Maximum shift of a host atom, defect formation energy and outward shift of the neighbours in mercury vacancies

The table holds calculated maximum shift of a host atom, defect formation energy and outward shift of the neighbours. It covers 12 mercury vacancies. The calculations used PET-OMAD-S in UPET.

\begin{tabular}{lrrrrr}
\hline
crystal & crystal structure & defect & max. shift of a host atom (Å) & defect formation energy (eV) & mean outward shift of neighbours (Å) \\
\hline
Ti3Hg & Pm-3n & Hg vacancy, cell of 31 atoms & 0.034 & 2.56 & -0.034 \\
LaHg2 & P6/mmm & Hg vacancy, cell of 35 atoms & 0.195 & 1.00 & -0.134 \\
Na2HgSn & F-43m & Hg vacancy, cell of 31 atoms & 0.309 & 1.07 & -0.139 \\
ZnHgS2 & P3m1 & Hg vacancy, cell of 35 atoms & 0.306 & 2.28 & -0.238 \\
Hg2SeS & P-4m2 & Hg vacancy, cell of 31 atoms & 0.359 & 2.06 & -0.246 \\
Zn3Hg2S5 & R3m & Hg vacancy (site 1 of 2), cell of 29 atoms & 0.314 & 1.98 & -0.269 \\
CdHgTeS & P-4m2 & Hg vacancy, cell of 31 atoms & 0.638 & 1.54 & -0.297 \\
ZnHg4Te5 & R3m & Hg vacancy (site 4 of 4), cell of 29 atoms & 0.379 & 1.40 & -0.327 \\
Cd2HgTe3 & I-4m2 & Hg vacancy, cell of 29 atoms & 0.339 & 1.61 & -0.335 \\
MgCdHgTe3 & Imm2 & Hg vacancy, cell of 29 atoms & 0.346 & 1.69 & -0.335 \\
CdHg5Te6 & P31m & Hg vacancy (site 1 of 2), cell of 35 atoms & 0.356 & 1.39 & -0.341 \\
HgZnTe2 & P3m1 & Hg vacancy, cell of 35 atoms & 0.433 & 1.20 & -0.362 \\
\hline
\end{tabular}

There is a negative tendency. Where the outward shift of the neighbours is larger, the maximum shift of a host atom is mostly smaller. An exception: the Hg vacancy in CdHgTeS has a larger outward shift of the neighbours than the Hg vacancy in CdHg5Te6 (−0.297 Å against −0.341 Å). Its maximum shift of a host atom is larger all the same (0.638 Å against 0.356 Å). Split the table. The 6 crystals that contain tellurium average −0.333 Å in outward shift of the neighbours. The others average −0.177 Å.

The defects have no charge, and the pure elements serve as the source and sink of atoms.